Point defects in crystals that contain iron: maximum atomic spin moment and density of states near the Fermi level

Below are maximum atomic spin moment and density of states near the Fermi level of 15 point defects in crystals that contain iron. None of the values is measured. They were computed in SIESTA 5.4.2 with PBE. Structure relaxation used a different method: PBEsol.

| crystal | crystal structure | defect | max. spin moment of an atom (μB) | DOS within 0.4 eV of the Fermi level (states/eV per atom) |
|---|---|---|---|---|
| Li2FeCl4 | Cmmm | Fe-on-Li antisite, cell of 28 atoms | 3.5 | 0.4 |
| FeNiB2 | Amm2 | B vacancy (site 2 of 2), cell of 23 atoms | 1.5 | 0.5 |
| Al3FeCo2Ni2 | I4mm | Co-on-Al antisite (site 1 of 3), cell of 32 atoms | 2.7 | 0.6 |
| FeSb3 | Im-3 | Bi-doped, cell of 32 atoms | 1.0 | 0.7 |
| Fe3Co3O8 | R-3m | V-doped, cell of 28 atoms | 3.5 | 0.7 |
| Fe3N | P6_322 | 25% C | 2.1 | 0.8 |
| MnFe2Ni9 | P4/mmm | 11.1% Co | 3.2 | 0.8 |
| Fe3PdN | Pm-3m | 12.5% O | 2.6 | 0.8 |
| NbFeCo3Cu3 | P-4m2 | 16.7% Zn | 2.8 | 0.9 |
| Fe3Ni5PdPt3 | Pmmm | 10% Cu | 3.1 | 0.9 |
| ZrFe2 | cubic Laves | Zr-on-Fe antisite, cell of 24 atoms | 1.7 | 0.9 |
| Fe2Co3Pt3 | P-4m2 | 25% Cu | 2.9 | 1.0 |
| Fe2Ni9Pt | P4/mmm | 11.1% Cu | 2.8 | 1.0 |
| FeNi | R-3m | Ni vacancy, cell of 31 atoms | 2.6 | 1.0 |
| Fe6PdPt | P4/mmm | 8.33% Ru | 2.8 | 1.1 |

The maximum atomic spin moment and the density of states near the Fermi level show no clear relation in this table.